# Minimum direct gap, effective hole mass, formation energy and effective electron mass of crystals that contain zirconium

The minimum direct gap, effective hole mass, formation energy and effective electron mass of 8 crystals that contain zirconium fill the table below. None of these numbers is measured. Quantum ESPRESSO computes them all with PBEsol.

```
crystal,structure,minimum direct gap (eV),hole mass (mₑ),formation energy (eV/atom),electron mass (mₑ)
BaZr2O5,C2/m,3.35,3.55,-3.36,1.164
Sc2ZrPbO6,R32,2.35,2.92,-2.90,0.749
ZrGeO4,Pmma,2.64,2.16,-2.54,0.409
Zr3Si2O10,C2/m,2.93,1.49,-3.04,1.376
ZrSi5N8,Pm,2.70,1.20,-1.17,1.096
Zr3Hf3N8,R-3m,0.83,0.61,-1.73,0.251
PbZrO3,Amm2,2.85,0.58,-2.55,0.343
ZrSi5C6,P3m1,0.70,0.27,-0.13,0.305
```

Where the formation energy is higher, the minimum direct gap tends to be smaller. With a formation energy of -1.17 eV/atom, ZrSi5N8 outranks Sc2ZrPbO6 at -2.90 eV/atom. Its minimum direct gap, however, comes out larger: 2.70 eV for ZrSi5N8 against 2.35 eV for Sc2ZrPbO6. Split the table in two: 5 crystals contain oxygen and average a formation energy of -2.88 eV/atom, and the remaining ones average -1.01 eV/atom. The formation energy ranges from -3.36 eV/atom for BaZr2O5 up to -0.13 eV/atom for ZrSi5C6.